Crystals that contain oxygen: elastic constants C11

We calculated elastic constants C11 for 10 crystals that contain oxygen with LDA, running SIESTA 5.4.2. The values follow. The mean atomic mass is not a calculated result but follows from the formula.

```
crystal    structure  C11 (GPa)  mean atomic mass (u)
CO2            I-42d      327.8                    15
Mg4HfSiO8      F-43m      259.4                    31
GeO2            Pa-3      472.0                    35
SrTiO3        I4/mcm      346.5                    37
LiTaO3           R3c      248.6                    47
ZnCdO2          P3m1      159.8                    52
Ba2TiSnO6      Fm-3m      325.8                    54
BaSnO2          P4mm      134.8                    72
Ba4Sb2O       I4/mmm       91.1                   116
Ba4Bi2O       I4/mmm       83.9                   140
```

Where the mean atomic mass is higher, the elastic constant C11 is mostly lower. The tendency fails for GeO2 and CO2: mean atomic mass 35 u against 15 u, elastic constant C11 472.0 GPa against 327.8 GPa. The crystal with the higher mean atomic mass, GeO2, has the higher elastic constant C11.

The elastic constant C11 is highest for GeO2 and lowest for Ba4Bi2O. Averaged over the 4 crystals that contain barium, the elastic constant C11 is 158.9 GPa, against 302.4 GPa for the rest.